## Maximum gap near the Fermi level and maximum atomic spin moment of point defects in crystals that contain chlorine

The maximum gap near the Fermi level and maximum atomic spin moment below are computed values. We got them with PBE+D3(BJ) in CP2K 2026.2, for 6 point defects in crystals that contain chlorine. The structures weren't relaxed with the same method. That was done beforehand with PBE.

| crystal | crystal structure | defect | max. gap near the Fermi level (eV) | max. spin moment of an atom (μB) |
|---|---|---|---|---|
| BaClF | P4/nmm | H interstitial, cell of 25 atoms | 1.97 | 0.85 |
| Na2HCl | C2/m | Se-doped, +0.5% biaxial strain in the (10-10) plane, cell of 36 atoms | 3.21 | 0.88 |
| RbCl | R-3m | Se-doped, +1% biaxial strain in the (111) plane, cell of 32 atoms | 3.47 | 0.92 |
| K5Br2Cl3 | C2/m | Br vacancy, cell of 29 atoms | 3.66 | 0.19 |
| BaCl2 | fluorite | Ba vacancy, cell of 23 atoms | 5.32 | 0.21 |
| CsClO4 | F-43m | Cs vacancy, cell of 23 atoms | 5.39 | 0.08 |

- The maximum atomic spin moment runs from 0.08 μB for the Cs vacancy in CsClO4 up to 0.92 μB for Se-doped RbCl.
- Now compare the maximum gap near the Fermi level with the maximum atomic spin moment. A larger maximum gap near the Fermi level mostly comes with a smaller maximum atomic spin moment.
- Here's an exception. The maximum gap near the Fermi level of Se-doped RbCl, 3.47 eV, is larger than the 1.97 eV of the H interstitial in BaClF. Even so, the maximum atomic spin moment of Se-doped RbCl is larger: 0.92 μB, where the H interstitial in BaClF has 0.85 μB.